**Computed volumes per atom for crystals of space group Pmm2**

Calculations with PBEsol in VASP gave the volumes per atom listed here for 8 crystals of space group Pmm2. The mean atomic mass needed no calculation beyond the formula.

\begin{tabular}{lrr}
\hline
crystal & volume per atom (Å³) & mean atomic mass (u) \\
\hline
TiNbAl2Co4 & 12.53 & 53.81 \\
HgSnTeSe & 27.45 & 131.47 \\
NiPdSiGe & 13.41 & 66.46 \\
TiNb & 17.10 & 70.39 \\
In2Cu2Ag3Au & 16.95 & 109.66 \\
Sc3InN4 & 13.55 & 38.21 \\
ReWP2 & 14.12 & 108.00 \\
Ni2AgSn & 14.28 & 85.99 \\
\hline
\end{tabular}

- At the top of the range in volume per atom stood HgSnTeSe with 27.45 Å³, and at the bottom TiNbAl2Co4 with 12.53 Å³.
- On the whole, the mean atomic mass rose with the volume per atom, though not in every case.
- TiNb and ReWP2 went against this. TiNb had the larger volume per atom, 17.10 Å³ against 14.12 Å³, but its mean atomic mass, 70.39 u, was lower than the 108.00 u of ReWP2.
- A close match in volume per atom between TiNb and In2Cu2Ag3Au, 17.10 Å³ and 16.95 Å³, did not carry over to the mean atomic mass, which was 70.39 u and 109.66 u.

Calculations of this kind do not tell whether every crystal here can be made. Some of them exist only on paper.